Table of density and volume per atom for crystals of four elements

For 12 crystals of four elements, we calculated the density and volume per atom with PBE+D3(BJ), using GPAW 26.7.0. The results are collected in the table. Keep in mind that the mean atomic mass is given by the formula. It is not an output of the calculations.

```
crystal       structure  density (g/cm³)  mean atomic mass (u)  volume per atom (Å³)
TaMo3Se3S5           Pm             6.47                    72                 18.51
PtMoTeSe3          P3m1             8.69                   109                 20.89
Bi2Sb4Te7Se2       C2/m             7.02                   130                 30.83
CdMoTeO6        P-42_1m             5.67                    48                 14.06
VInP2I2           P-6m2             5.29                    80                 25.20
WMoSe2S2             Pm             7.48                    84                 18.56
Ti2Mo2Se5S3        P3m1             5.58                    65                 19.31
VWSeS3             P3m1             6.47                    68                 17.53
NbWTeS3            P3m1             7.23                    83                 19.16
ZrW3Se4S4         P-6m2             7.76                    91                 19.37
Pt4Te2Se3S3        P3m1             9.34                   114                 20.28
ZrPtSe2S2          P3m1             6.53                    85                 21.55
```

If you compare the mean atomic mass and the density column, you will see that a higher mean atomic mass mostly goes with a higher density. Bi2Sb4Te7Se2 and ZrW3Se4S4 go against this tendency. The mean atomic mass is 130 u for Bi2Sb4Te7Se2 and 91 u for ZrW3Se4S4, so it is higher for Bi2Sb4Te7Se2, but the density of Bi2Sb4Te7Se2 is lower: 7.02 g/cm³ compared with 7.76 g/cm³.

Because density equals the mean atomic mass divided by the volume per atom, Bi2Sb4Te7Se2 can be less dense than ZrW3Se4S4 despite its heavier atoms. Its volume per atom is 30.83 Å³, against 19.37 Å³ for ZrW3Se4S4. Averaged over the 3 crystals that contain platinum, the density comes to 8.19 g/cm³. The other crystals average 6.55 g/cm³. With 9.34 g/cm³, the density of Pt4Te2Se3S3 is the highest in this table. The density of VInP2I2, 5.29 g/cm³, is the lowest.